Table: phonon-limited resistivity at 300 K, basal-plane product of resistivity and mean free path and mean nearest-neighbour distance of crystals of space group P-3m1

This table covers 8 crystals of space group P-3m1. It shows phonon-limited resistivity at 300 K, basal-plane product of resistivity and mean free path and mean nearest-neighbour distance. These were computed with PBEsol, using the unnamed code.

```
crystal   resistivity from phonons at 300 K (μΩ cm)  basal-plane product of resistivity and mean free path (×10⁻¹⁶ Ω m²)  mean nearest-neighbour distance (Å)
Hf3C2N                                         9.78                                                                13.16                               2.2698
PtRh                                          13.62                                                                 4.35                               2.6727
Al2Ni                                          7.16                                                                10.22                               2.4523
CuIr                                          11.08                                                                 6.24                               2.5789
AlCo2Si2                                       8.44                                                                12.03                               2.2714
TiMoC2                                        58.91                                                                10.69                               2.1877
Zr2CN                                         27.75                                                                21.66                               2.3039
NiPdSn2                                        8.16                                                                 7.43                               2.6119
```

The largest mean nearest-neighbour distance in the table belongs to PtRh. The smallest belongs to TiMoC2. Crystals with a larger mean nearest-neighbour distance mostly have a smaller basal-plane product of resistivity and mean free path. Compare Zr2CN with TiMoC2. Zr2CN has the larger mean nearest-neighbour distance: 2.3039 Å against 2.1877 Å. Its basal-plane product of resistivity and mean free path is larger, though: 21.66 ×10⁻¹⁶ Ω m² against 10.69 ×10⁻¹⁶ Ω m².